### Results for crystals that contain zinc: minimum direct gaps

For 14 crystals that contain zinc, the minimum direct gaps were calculated with HSE06@PBE, using GPAW, and are collected in the table below. All crystal structures had first been relaxed with PBE, and the calculations start from these. The mean atomic mass in the table is fixed by the formula of each crystal, so no calculation is needed for it.

```
crystal,structure,minimum direct gap (eV),mean atomic mass (u)
MgZnO2,R3m,3.342,30.4
MgZnS2,P-4m2,3.610,38.5
MgZnRh4O8,F-43m,2.541,45.0
ZnCdTeSe,P3m1,1.381,96.1
CaZn5O6,P31m,2.868,38.6
MgZnSn2O6,Pmc2_1,3.001,42.3
ZnSiN2,R-3m,4.085,30.4
ZnSnO3,R3c,2.764,46.4
Zn2CdHgTe4,P-42m,1.055,119.3
ZnCd3Se2S2,Cm,1.578,78.1
MgZnGe2O6,Pmc2_1,3.844,33.1
MgHf2ZnO6,Pmc2_1,5.155,54.3
SrZn2As2,P-3m1,0.903,73.6
MgZn2HgS4,P3m1,1.894,60.5
```

The mean atomic mass mostly runs against the minimum direct gap: crystals with a larger minimum direct gap generally show a lower mean atomic mass. Not every pair follows the tendency. MgHf2ZnO6 has the larger minimum direct gap (5.155 eV, compared with 3.342 eV for MgZnO2), yet its mean atomic mass is higher (54.3 u, compared with 30.4 u). Another case is ZnCdTeSe against SrZn2As2. With 1.381 eV, ZnCdTeSe has a larger minimum direct gap than SrZn2As2, which has 0.903 eV. Even so, the mean atomic mass of ZnCdTeSe, 96.1 u, is higher than that of SrZn2As2, 73.6 u. A mean minimum direct gap of 1.338 eV is found for the 3 crystals that contain cadmium, against 3.092 eV for the remaining ones. The minimum direct gap ranges from 0.903 eV for SrZn2As2 to 5.155 eV for MgHf2ZnO6.